Overview of the calculated degree of spin polarisation near the Fermi level, density of states near the Fermi level and maximum atomic spin moment of crystals of three elements

For 9 crystals of three elements, the degree of spin polarisation near the Fermi level, density of states near the Fermi level and maximum atomic spin moment were calculated with LDA (VWN) using FLEUR MaX-R8.1, and the results are given in the table. The geometries used here had been obtained beforehand by relaxation with PBE+D3(BJ).

```
crystal         degree of spin polarisation (%)  DOS within 0.2 eV of the Fermi level (states/eV per atom)  max. spin moment of an atom (μB)
VSeS (P-6m2)                               4.25                                                       1.00                               0.2
Re2TeS3 (P3m1)                             7.14                                                       0.80                               0.2
NbVS4 (P-6m2)                             14.56                                                       0.79                               0.6
V2Se3S (P3m1)                             14.75                                                       0.79                               0.5
TaVSe4 (P-6m2)                            18.78                                                       0.76                               0.6
TiVTe4 (P2/m)                             26.24                                                       0.71                               0.9
V2Se2S (P-3m1)                            53.64                                                       0.86                               1.6
TiVI6 (P-31m)                             67.14                                                       0.76                               2.1
ZrVO4 (P-3m1)                             99.95                                                       0.46                               1.0
```

The highest density of states near the Fermi level in the table is found for VSeS (1.00 states/eV per atom), and the lowest density of states near the Fermi level for ZrVO4 (0.46 states/eV per atom). In most cases, the density of states near the Fermi level is lower where the degree of spin polarisation near the Fermi level is higher. One deviation is seen for V2Se2S compared with NbVS4: the degree of spin polarisation near the Fermi level is higher for V2Se2S (53.64 %) than for NbVS4 (14.56 %), whereas the density of states near the Fermi level of V2Se2S (0.86 states/eV per atom) is higher than that of NbVS4 (0.79 states/eV per atom). When the table is divided into the 5 crystals that contain sulfur and the others, mean densities of states near the Fermi level of 0.85 states/eV per atom and 0.67 states/eV per atom are found, respectively.